**Computed distance to the site's neighbours and maximum gap near the Fermi level across point defects in crystals that contain zinc**

This table gathers calculated values of distance to the site's neighbours and maximum gap near the Fermi level for 12 point defects in crystals that contain zinc. The calculations used PBEsol and were run in VASP 6.6.1.

```
crystal     crystal structure                                            defect  mean distance to neighbours (Å)  max. gap near the Fermi level (eV)
MgZn3O4                    Pm                                           6.25% N                             1.96                                1.04
Mg3ZnGe2O8               R-3m                        Si-doped, cell of 28 atoms                             1.68                                2.58
ZnCdC2O6                  R-3                                            25% Ga                             1.76                                2.33
Zn2SeS                   P3m1  16.7% As, +3% biaxial strain in the (0001) plane                             2.41                                1.01
ZnAg2GeS4                 I-4                        Ga-doped, cell of 32 atoms                             2.27                                0.89
Zn2TeSe                    P2                         S-doped, cell of 24 atoms                             2.39                                0.45
LiZnP            half-Heusler                                          12.5% Ga                             2.49                                0.97
Zn5TeS4                 I-4m2                                           12.5% I                             2.93                                0.30
Mg3ZnF8                  C2/m                                          8.33% Na                             2.19                                5.76
ZnCu2SiSe4             Pmn2_1                                            25% Cd                             2.63                                0.46
Zn2TeS                    R3m                        Cu-doped, cell of 28 atoms                             2.41                                0.43
Zn6Te5Se                 P31m                                          5.56% In                             2.81                                0.93
```

Crystals with a larger maximum gap near the Fermi level tend to have a smaller distance to the site's neighbours. An exception appears for Zn6Te5Se with 5.56% In and Cu-doped Zn2TeS, where Zn6Te5Se with 5.56% In has the larger maximum gap near the Fermi level (0.93 eV against 0.43 eV) but a larger distance to the site's neighbours (2.81 Å against 2.41 Å). Another counterexample comes from LiZnP with 12.5% Ga and S-doped Zn2TeSe. Although LiZnP with 12.5% Ga shows the larger maximum gap near the Fermi level of the two, at 0.97 eV against 0.45 eV, its distance to the site's neighbours is larger, with 2.49 Å for LiZnP with 12.5% Ga and 2.39 Å for S-doped Zn2TeSe.